Here we compare 7 crystals that contain silicon by their elastic constant C12, mean nearest-neighbour distance and elastic constant C44. Every value comes from an r2SCAN calculation in the unnamed code.

```
crystal	structure	C12 (GPa)	mean nearest-neighbour distance (Å)	C44 (GPa)
SiC	zinc blende	134.21	1.8863	261
Cr3Si	Pm-3n	138.65	2.3060	157
Co3IrSi4	R3	172.51	2.3230	106
Ta2V2Si4As3P	I4mm	52.34	2.5447	81
ZrNbSi2	R-3m	76.59	2.6096	100
Nb3Si	Pm-3n	126.40	2.6242	71
ZrPtSi	half-Heusler	128.33	2.6443	80
```

The mean nearest-neighbour distance ranges from 1.8863 Å for SiC up to 2.6443 Å for ZrPtSi. Sort the crystals by elastic constant C44, and their mean nearest-neighbour distances mostly run the other way. The trend does not hold for ZrNbSi2 and Ta2V2Si4As3P. The elastic constant C44 of ZrNbSi2 (100 GPa) exceeds that of Ta2V2Si4As3P (81 GPa), while the mean nearest-neighbour distance of ZrNbSi2 (2.6096 Å) is larger than the 2.5447 Å of Ta2V2Si4As3P.